Calculated Fermi velocity and density of states near the Fermi level of elemental crystals

The Fermi velocity and density of states near the Fermi level of 7 elemental crystals are shown below. They were computed with ABINIT at the PBEsol level. The geometries come from an earlier relaxation with PBE.

| crystal | mean Fermi velocity (×10⁵ m/s) | DOS within 0.2 eV of the Fermi level (states/eV per atom) |
|---|---|---|
| Ag (fcc) | 13.9 | 0.28 |
| Ti (I4/mmm) | 3.1 | 2.02 |
| Sn (Pm-3m) | 13.1 | 0.60 |
| Ga (fcc) | 15.0 | 0.42 |
| Ga (bcc) | 15.6 | 0.42 |
| Co (I4/mmm) | 3.4 | 1.35 |
| Au (fcc) | 13.1 | 0.30 |

The lowest Fermi velocity is found for Ti, with 3.1 ×10⁵ m/s. The highest is found for Ga (bcc), with 15.6 ×10⁵ m/s. Crystals with a higher density of states near the Fermi level mostly have a lower Fermi velocity. Ga (bcc) and Ag are an exception. Ga (bcc) has the higher density of states near the Fermi level (0.42 states/eV per atom against 0.28 states/eV per atom). Yet its Fermi velocity is higher, at 15.6 ×10⁵ m/s against 13.9 ×10⁵ m/s.